Each row gives one of 8 crystals that contain iron, with the degree of spin polarisation near the Fermi level, density of states at the Fermi level and maximum atomic spin moment calculated with PBEsol in VASP 6.6.1.

| crystal | structure | degree of spin polarisation (%) | DOS at the Fermi level (states/eV per atom) | max. spin moment of an atom (μB) |
|---|---|---|---|---|
| Fe2CoCu | Pmmm | 36.44 | 0.908 | 2.396 |
| FeNi3 | Cu3Au type | 59.90 | 0.756 | 2.832 |
| FeTe | rock salt | 75.44 | 2.280 | 2.394 |
| FeO | rock salt | 93.00 | 0.585 | 3.604 |
| Fe2O3 | R-3c | 98.52 | 0.959 | 0.939 |
| AlFe2BiO6 | R3 | 99.62 | 0.538 | 3.640 |
| ScFe2BiO6 | R3 | 99.70 | 0.578 | 3.561 |
| MgFeO2 | R-3m | 100.00 | 0.447 | 3.542 |

The highest density of states at the Fermi level is found for FeTe and the lowest for MgFeO2, with 2.280 states/eV per atom and 0.447 states/eV per atom. The maximum atomic spin moment mostly falls as the density of states at the Fermi level rises across the table. One exception is FeO. It has a higher density of states at the Fermi level than MgFeO2, 0.585 states/eV per atom against 0.447 states/eV per atom, but a larger maximum atomic spin moment, 3.604 μB against 3.542 μB. Averaged over the 5 crystals that contain oxygen, the density of states at the Fermi level is 0.621 states/eV per atom, against 1.315 states/eV per atom for the rest.